Comparison of crystals that contain zinc by band gap and effective electron mass

We calculated the band gap and effective electron mass of 10 crystals that contain zinc with r2SCAN in GPAW and list the results below. The mean atomic mass is independent of the calculations, being determined by the formula.

```
crystal              band gap (eV)  mean atomic mass (u)  electron mass (mₑ)
MgZn4CdO6 (Cmmm)               0.7                 41.19                0.22
Zn3CdTe2Se2 (Pm)               1.1                 90.21                0.11
Zn3CdTe2Se2 (Cmm2)             1.2                 90.21                0.11
MgZn6CdO8 (Cm)                 1.3                 41.06                0.20
Zn2CdSe2S (P1)                 1.7                 72.20                0.14
Na2Zn2O3 (P4_32_12)            1.8                 32.11                0.29
Mg3Zn3Cd2S8 (Cmm2)             2.7                 46.90                0.22
Mg2Zn2SeS3 (Pmm2)              2.8                 44.32                0.22
Mg4ZnSe2S3 (Imm2)              3.2                 41.67                0.24
Mg2ZnO3 (P-3m1)                3.9                 27.00                0.34
```

Ordered by mean atomic mass, the crystals fall roughly into the reverse order of effective electron mass. One departure from this trend concerns Mg3Zn3Cd2S8 and MgZn6CdO8. Although the mean atomic mass of Mg3Zn3Cd2S8 is higher (46.90 u versus 41.06 u), its effective electron mass is larger (0.22 mₑ versus 0.20 mₑ).